The table lists the formation energy, mean nearest-neighbour distance and density of 7 crystals that contain nitrogen, calculated with PBEsol in VASP 6.6.1. Only the chemical formula is needed for the mean atomic mass, so it is not a result of the calculations. Not all of these crystals are necessarily accessible in practice. The calculations do not address this, and some structures are purely hypothetical.

```
crystal,formation energy (eV/atom),mean nearest-neighbour distance (Å),density (g/cm³),mean atomic mass (u)
In5C3N (P6_3mc),0.776,2.1888,6.97,69
CdSiN2 (P3m1),-0.215,1.8326,5.79,42
ScGa2InN4 (P2/m),-0.525,2.1531,6.92,44
Al4In2PN5 (P3m1),-0.723,1.9565,4.51,37
Ta3Nb3PN5 (C2),-1.119,2.2035,11.10,77
CaHfN2 (P4/nmm),-1.549,2.1034,6.63,62
Zr4HfV2N7 (Cm),-1.692,2.1467,8.12,53
```

In general, the mean nearest-neighbour distance is larger where the density is higher. CdSiN2 does not follow this tendency: its density is higher than that of Al4In2PN5 (5.79 g/cm³ compared with 4.51 g/cm³), yet its mean nearest-neighbour distance is smaller (1.8326 Å compared with 1.9565 Å). Crystals that contain indium, 3 in this table, reach a mean density of 6.13 g/cm³. The remaining crystals have a mean of 7.91 g/cm³. The highest density belongs to Ta3Nb3PN5 (11.10 g/cm³). The lowest belongs to Al4In2PN5 (4.51 g/cm³).